### Calculated density of states near the Fermi level and work function of films that contain copper

Here we collect 6 films that contain copper. For each one the table gives the density of states near the Fermi level and work function, calculated with PBEsol using VASP.

```
crystal,crystal structure,film,DOS within 0.2 eV of the Fermi level (states/eV per atom),work function (eV)
ThCu2(10-11),–,"10 Å, Cu at the surface",0.83,3.26
Al4Cu(001),I4/m,3.9 Å,0.81,4.37
ScInCu2(110),Heusler,6.7 Å,0.64,4.17
AlCu2Ir(110),–,"8 Å, Ir at the surface",0.50,5.05
NiCu5(010),Cmmm,5.3 Å,0.35,4.75
Cu3Ag5Au(110),–,"12 Å, Cu at the surface",0.31,4.41
```

The highest density of states near the Fermi level in the table belongs to ThCu2(10-11) (0.83 states/eV per atom). The lowest density of states near the Fermi level belongs to Cu3Ag5Au(110) (0.31 states/eV per atom). Crystals with a larger work function tend to have a lower density of states near the Fermi level, though not in every case. The tendency does not hold for AlCu2Ir(110) and Cu3Ag5Au(110). The work function of AlCu2Ir(110) is 5.05 eV and that of Cu3Ag5Au(110) is 4.41 eV, but the density of states near the Fermi level of AlCu2Ir(110) (0.50 states/eV per atom) is higher than that of Cu3Ag5Au(110) (0.31 states/eV per atom). The work function of Al4Cu(001) (4.37 eV) is very close to that of Cu3Ag5Au(110) (4.41 eV). Their density of states near the Fermi level, 0.81 states/eV per atom and 0.31 states/eV per atom, is clearly different.